**Computed band gap, effective hole mass, density and volume per atom, crystals of three elements**

The following table holds calculated band gap, effective hole mass, density and volume per atom for 7 crystals of three elements. We run all calculations with PW91 in SIESTA.

| crystal | band gap (eV) | hole mass (mₑ) | density (g/cm³) | volume per atom (Å³) |
|---|---|---|---|---|
| LiBO2 (P2_1/c) | 5.4 | 2.241 | 2.13 | 9.72 |
| Y3NbO7 (Cmmm) | 2.6 | 1.519 | 5.20 | 13.68 |
| Mg3CdS4 (Amm2) | 2.5 | 0.804 | 2.57 | 25.37 |
| Rb2HgF4 (I4/mmm) | 2.2 | 0.904 | 4.97 | 21.35 |
| Al3AsP2 (Imm2) | 1.5 | 0.301 | 2.73 | 22.04 |
| CdZnS2 (P3m1) | 1.4 | 0.404 | 4.31 | 23.28 |
| Mg6ZnSe7 (R-3m) | 1.2 | 0.676 | 4.33 | 20.94 |

LiBO2 shows the largest effective hole mass in the table, at 2.241 mₑ, while Al3AsP2 has the smallest, at 0.301 mₑ. In most cases, a larger effective hole mass goes together with a larger band gap. One departure is seen for Mg6ZnSe7, whose effective hole mass of 0.676 mₑ is larger than the 0.301 mₑ of Al3AsP2, while its band gap of 1.2 eV is smaller than the 1.5 eV of Al3AsP2.